## Results for films with (11-20) faces that contain phosphorus: minimum direct gap and ionisation energy

The table lists the calculated minimum direct gap and ionisation energy of 14 films with (11-20) faces that contain phosphorus. All values were obtained with LDA in SIESTA. Prior to these calculations, all structures had been relaxed with PBE.

| crystal | crystal structure | film | minimum direct gap (eV) | ionisation energy (eV) |
|---|---|---|---|---|
| Al5As2P3(11-20) | R3m | 4.0 Å | 2.163 | 5.94 |
| AlGaInP3(11-20) | P3m1 | 4.0 Å | 2.000 | 5.81 |
| AlP(11-20) | wurtzite | 15.5 Å | 1.815 | 5.65 |
| AlIn2AsP2(11-20) | P3m1 | 4.2 Å | 1.973 | 5.59 |
| Al2GaAsP2(11-20) | P3m1 | 7.9 Å | 1.417 | 5.54 |
| Ga5SbAs2P2(11-20) | R3m | 4.1 Å | 1.762 | 5.42 |
| In4AsP2N(11-20) | R3m | 4.1 Å | 1.575 | 5.41 |
| Ga2In3AsP4(11-20) | R3m | 8.2 Å | 1.329 | 5.28 |
| Ga5As4P(11-20) | R3m | 8.1 Å | 1.290 | 5.19 |
| In3As2P(11-20) | P3m1 | 8.6 Å | 0.924 | 5.17 |
| AlGaSbP(11-20) | R3m | 8.3 Å | 1.132 | 5.07 |
| CaHfPN(11-20) | R3m | 3.5 Å | 1.921 | 4.60 |
| Li2Zn2AsP(11-20) | R3m | 8.3 Å | 1.200 | 4.25 |
| K4BeAsP(11-20) | R3m | 14.2 Å | 0.373 | 2.45 |

- Where the ionisation energy is higher, the minimum direct gap is mostly larger too.
- Counter to this tendency, the minimum direct gap of Al2GaAsP2(11-20) (1.417 eV) is smaller than that of CaHfPN(11-20) (1.921 eV), even though the ionisation energy of Al2GaAsP2(11-20) is higher (5.54 eV vs 4.60 eV).
- The mean minimum direct gap amounts to 1.750 eV for the 6 crystals that contain aluminium and to 1.297 eV for all other crystals in the table.